Point defects in crystals that contain cobalt: defect formation energy and maximum shift of a host atom

Calculated values of defect formation energy and maximum shift of a host atom for 10 point defects in crystals that contain cobalt are collected in the table. The calculations used SevenNet-0 in SevenNet.

| crystal | crystal structure | defect | defect formation energy (eV) | max. shift of a host atom (Å) |
|---|---|---|---|---|
| V2CoNiSi2 | P-4m2 | Co interstitial, cell of 25 atoms | −0.615 | 0.09 |
| CoNiSi4 | R-3m | Co-on-Ni antisite, cell of 24 atoms | −0.304 | 0.04 |
| Co2NiPt | P4/mmm | Co-on-Ni antisite, cell of 32 atoms | 0.119 | 0.01 |
| Ta4Co2N | Fd-3m | B interstitial, cell of 29 atoms | 0.164 | 0.15 |
| AlFe2Co | P4/mmm | Co vacancy, cell of 31 atoms | 1.165 | 0.11 |
| VCoSi | I-4m2 | V vacancy, −1% biaxial strain in the (001) plane, cell of 23 atoms | 1.448 | 0.55 |
| TaCo2Ir | P4/mmm | Co-on-Ta antisite, cell of 32 atoms | 1.929 | 0.08 |
| Al4CoNi3 | Im-3m | B interstitial, cell of 33 atoms | 2.037 | 0.45 |
| AlCo2 | P-3m1 | Al vacancy, cell of 35 atoms | 3.159 | 0.26 |
| Co | fcc | Co interstitial, cell of 28 atoms | 4.490 | 0.92 |

On the whole, the crystals with a higher defect formation energy are also those with a larger maximum shift of a host atom, with some exceptions. Against the trend, the maximum shift of a host atom of the Co-on-Ta antisite in TaCo2Ir (0.08 Å) is smaller than that of the B interstitial in Ta4Co2N (0.15 Å), even though the defect formation energy of the Co-on-Ta antisite in TaCo2Ir is higher, 1.929 eV against 0.164 eV.

The Co-on-Ni antisite in Co2NiPt and the Co interstitial in V2CoNiSi2 also go against the tendency. The defect formation energy of the Co-on-Ni antisite in Co2NiPt is higher, 0.119 eV compared with −0.615 eV, but the maximum shift of a host atom of the Co-on-Ni antisite in Co2NiPt is smaller, 0.01 Å compared with 0.09 Å. The Co interstitial in Co shows the highest defect formation energy here (4.490 eV), the Co interstitial in V2CoNiSi2 the lowest (−0.615 eV).